Results for crystals that contain arsenic: volume per atom and density

Listed in the table are the volume per atom and density of 7 crystals that contain arsenic, computed with PBE using the VASP 6.6.1 code. The mean atomic mass in the table is not a calculated result. It follows directly from the chemical formula.

```
crystal             volume per atom (Å³)  density (g/cm³)  mean atomic mass (u)
Si5As3 (Cm)                        22.31             3.40                    46
GaB2As3 (P4mm)                     17.84             4.90                    53
Ga3SbAs2 (Imm2)                    25.76             5.17                    80
BeAs3 (Cu3Au type)                 17.33             5.60                    58
GaAs2 (R-3m)                       20.95             5.80                    73
As3Se (P6_3/mmc)                   20.93             6.02                    76
SnAs3 (Cu3Au type)                 21.49             6.63                    86
```

At one end of the range is SnAs3, whose density is highest in the table at 6.63 g/cm³, and at the other end is Si5As3, whose density is lowest, at 3.40 g/cm³. As a rule, though not without exceptions, the crystals whose mean atomic mass is higher also have a higher density. Ga3SbAs2 and GaAs2 are an example that does not fit. Although the mean atomic mass of Ga3SbAs2 is higher (80 u, versus 73 u for GaAs2), its density is lower (5.17 g/cm³, versus 5.80 g/cm³). The lower density of Ga3SbAs2 compared with GaAs2 comes from the larger space its atoms occupy, 25.76 Å³ per atom against 20.95 Å³. This is enough to overcome the heavier atoms of Ga3SbAs2, because density is simply mass per atom divided by volume per atom.

The densities here are likely slightly too low, because PBE usually gives volumes slightly larger than measured.